## Crystals that contain phosphorus: density and volume per atom

Density and volume per atom were calculated for 11 crystals that contain phosphorus with PBE in VASP 6.6.1 and are collected below. The mean atomic mass needs no calculation and is given from the formula.

```
crystal      structure  density (g/cm³)  volume per atom (Å³)  mean atomic mass (u)
AlPO4             P2_1              2.1                16.224                  20.3
Al4SbP3             Cm              2.9                22.910                  40.3
In2B2PN3            Cm              5.4                12.450                  40.5
BiPO5               Cc              5.2                14.670                  45.7
Zn3Cu3P4         P-43m              5.0                16.944                  51.1
Al6InAs6P         Imm2              3.8                23.905                  54.1
In8P3N5           P3m1              5.7                19.541                  67.6
Sn2PN             R-3m              6.5                17.988                  70.6
SrRh2P2         I4/mmm              6.3                18.658                  71.1
Ga7Sb3As3P          P1              5.1                25.748                  79.2
AlIn4SbAs5P         Cm              4.9                28.644                  84.5
```

Of all entries, AlIn4SbAs5P has the largest volume per atom and In2B2PN3 the smallest (28.644 Å³ and 12.450 Å³). Where the volume per atom is larger, the mean atomic mass is mostly higher too. Exception: Al4SbP3 has the larger volume per atom (22.910 Å³ vs 16.944 Å³ for Zn3Cu3P4), but its mean atomic mass is lower (40.3 u vs 51.1 u).

Volumes from PBE tend to be slightly larger than measured ones, which makes the densities slightly too low.